The maximum atomic spin moment and formation energy shown here were calculated for 9 crystals of space group P-1 with VASP 6.6.1 at the PBE+U level.

```
crystal,max. spin moment of an atom (μB),formation energy (eV/atom)
CaMnP2O7,4.7,-2.92
LiMnCu2F7,4.7,-2.31
Li4MnCr3O8,3.8,-2.34
La5CoOs3O16,2.7,-2.74
CsRb3Co2O4,2.5,-1.40
Cs2Li2CrO4,2.0,-2.03
Li6V7O14,1.8,-2.48
Li6NiB4O10,1.8,-2.55
Sr2HfVO6,1.0,-3.36
```

Across these crystals, the maximum atomic spin moment varies without a clear dependence on the formation energy.